Calculated density, mean nearest-neighbour distance and formation energy of crystals of space group I4_1md

The following 9 crystals of space group I4_1md are shown with density, mean nearest-neighbour distance and formation energy. The calculations used r2SCAN and were run in the unnamed code.

| crystal | density (g/cm³) | mean nearest-neighbour distance (Å) | formation energy (eV/atom) |
|---|---|---|---|
| LaAlGe | 5.6 | 2.74 | -0.8062 |
| LaNiSi | 6.1 | 2.60 | -0.7360 |
| TiMoSi | 5.9 | 2.42 | 0.1761 |
| TiNbCN | 6.6 | 2.13 | -1.2599 |
| IrWO4 | 11.0 | 1.96 | -1.5223 |
| InIrO4 | 8.8 | 1.96 | -1.1703 |
| GaIrO4 | 8.8 | 1.93 | -1.3487 |
| AlIrO4 | 8.1 | 1.89 | -1.8779 |
| WSiO4 | 8.1 | 1.79 | -2.2664 |

The density is highest for IrWO4 (11.0 g/cm³) and lowest for LaAlGe (5.6 g/cm³). Crystals with a higher density mostly have a smaller mean nearest-neighbour distance. An exception is IrWO4. It has a higher density than WSiO4 (11.0 g/cm³ and 8.1 g/cm³), yet a larger mean nearest-neighbour distance (1.96 Å and 1.79 Å). InIrO4 and AlIrO4 break the tendency too. InIrO4 has the higher density, 8.8 g/cm³ against 8.1 g/cm³. Yet its mean nearest-neighbour distance is larger: 1.96 Å against 1.89 Å. Of these crystals, 5 contain oxygen. Their mean density is 9.0 g/cm³, against 6.0 g/cm³ for the others.